This table contains the volume per atom, formation energy and effective electron mass of 8 crystals of space group R-3. All values were obtained from calculations with PBE in ABINIT 10.8.3.

```
crystal    volume per atom (Å³)  formation energy (eV/atom)  electron mass (mₑ)
LiBiO3                     13.1                      -1.123                 0.4
Cs2SnH6O6                  13.7                      -1.297                 0.4
TaAg2SbO6                  12.3                      -1.399                 0.3
Li6TeO6                    10.2                      -1.707                 0.7
CaMgGe2O6                  12.6                      -2.168                 0.4
MgSiO3                      9.0                      -2.678                 0.4
CaMgSi2O6                  11.5                      -2.735                 0.5
Y2AlGaO6                   10.8                      -2.939                 0.6
```

Crystals with a higher formation energy tend to have a larger volume per atom as well, although the relation is not strict. Compared with CaMgSi2O6, Li6TeO6 has the higher formation energy (-1.707 eV/atom against -2.735 eV/atom) and nevertheless the smaller volume per atom (10.2 Å³ against 11.5 Å³), contrary to the tendency. Among these crystals, the volume per atom is largest for Cs2SnH6O6 (13.7 Å³) and smallest for MgSiO3 (9.0 Å³). It should be borne in mind that these calculations cannot show whether every crystal considered here can be made. Some are known only as hypothetical structures.